Calculated distance to the site's neighbours, density of states near the Fermi level and change in volume per atom of point defects in crystals that contain nitrogen

Below are 10 point defects in crystals that contain nitrogen with their distance to the site's neighbours, density of states near the Fermi level and change in volume per atom. All values were calculated with r2SCAN using the unnamed plane-wave code.

```
crystal   crystal structure                                           defect  mean distance to neighbours (Å)  DOS within 0.4 eV of the Fermi level (states/eV per atom)  change in volume (%)
Y8C3N                  R-3m                                         12.5% Hf                            2.202                                                        0.7                  -4.2
Hf4Ti3N7               R-3m                                          3.57% O                            2.288                                                        0.3                   0.1
NbMo2CN2               P3m1                        P-doped, cell of 24 atoms                            2.330                                                        0.3                   3.5
Nb5C2N3               P-6m2                       Cl-doped, cell of 40 atoms                            2.390                                                        0.3                   1.8
ZrTiInN               P-6m2                       Pb-doped, cell of 32 atoms                            3.093                                                        0.5                   0.4
Zr2Hf3N5               R-3m                        C-doped, cell of 30 atoms                            2.253                                                        0.3                   0.6
Ti7C3N4                 R3m                                         14.3% Zr                            2.267                                                        0.3                   4.1
NbN                 WC type                                         5.56% Zn                            2.306                                                        0.2                  -0.3
ZrHfN2               P4/mmm  6.25% Pb, +1% biaxial strain in the (001) plane                            2.413                                                        0.3                   0.5
Zr2CN                P4/mmm                       Cl-doped, cell of 32 atoms                            2.542                                                        0.3                   2.7
```

Distance to the site's neighbours ranges from 2.202 Å for Y8C3N with 12.5% Hf to 3.093 Å for Pb-doped ZrTiInN. Change in volume per atom does not follow distance to the site's neighbours in any clear way across these crystals.

The distance to the site's neighbours hardly separates P-doped NbMo2CN2 (2.330 Å) from NbN with 5.56% Zn (2.306 Å). Their change in volume per atom does: 3.5 % against -0.3 %. The 4 crystals that contain zirconium have a mean distance to the site's neighbours of 2.575 Å, the others one of 2.297 Å.